The density and volume per atom given here for 12 crystals that contain copper come from RPBE calculations in SIESTA. Mean atomic mass is derived from composition and is not a calculated result.

```
crystal             density (g/cm³)  volume per atom (Å³)  mean atomic mass (u)
Cu2ZnSnS4 (I-4)                4.21                 21.67                  54.9
SrCu2O3 (Cmmm)                 5.04                 14.42                  43.8
Rb4CuSbBr3 (P-6m2)             2.82                 50.12                  85.2
CuAg2O2 (R-3m)                 7.89                 13.10                  62.3
CuAuSn8 (C222)                 7.52                 26.73                 121.0
Sr4CoCuN4 (C2/m)               4.58                 19.20                  52.9
TaCu (CsCl type)              13.14                 15.45                 122.2
SrScCu10 (P6/mmm)              6.71                 15.85                  64.0
CuAg3Au8 (C222)               13.95                 19.47                 163.6
Zr4Cu3Ir (P4/mmm)              8.64                 17.96                  93.5
CuSeO4 (Cmcm)                  4.33                 13.19                  34.4
CuO (P4_2/mmc)                 5.63                 11.72                  39.8
```

The density is highest for CuAg3Au8 and lowest for Rb4CuSbBr3, at 13.95 g/cm³ and 2.82 g/cm³. Density and mean atomic mass tend to rise together: a higher density mostly means a higher mean atomic mass.

CuO is an exception: its density is higher than that of Rb4CuSbBr3 (5.63 g/cm³ against 2.82 g/cm³), yet its mean atomic mass is lower (39.8 u against 85.2 u). Density is mean atomic mass over volume per atom. For Rb4CuSbBr3 the volume per atom is 50.12 Å³, for CuO only 11.72 Å³, so Rb4CuSbBr3 is less dense despite its heavier atoms.